Computed volume per atom, density and lattice parameter b for selected crystals of space group Pc that contain oxygen

The table below listed the volume per atom, density and lattice parameter b of 9 crystals of space group Pc that contain oxygen, all calculated with PBE in SIESTA.

```
crystal    volume per atom (Å³)  density (g/cm³)   b (Å)
TiWO4                    10.301              7.9  4.9136
HfMoO4                   11.192              8.4  5.1080
HfVO4                    10.800              7.5  4.9358
ZrNbO4                   11.546              5.9  5.1613
NbVO4                    11.225              5.1  4.7413
Na2ZnSiO4                12.979              3.3  5.5160
Na2MgSiO4                13.165              2.6  5.5748
ReMoN2O2                 10.160              9.3  4.7854
HfWO4                    11.208             10.5  5.0751
```

On the whole, the volume per atom was larger where the lattice parameter b was larger. One exception was HfVO4. Its lattice parameter b of 4.9358 Å was larger than the 4.7413 Å of NbVO4, but its volume per atom of 10.800 Å³ was smaller than the 11.225 Å³ of NbVO4. At one end of the range stood Na2MgSiO4, with a lattice parameter b of 5.5748 Å, the largest lattice parameter b in the table. At the other end stood NbVO4, with 4.7413 Å.

Whether all of these crystals can actually be made was not settled by the calculations, and some of them exist only on paper.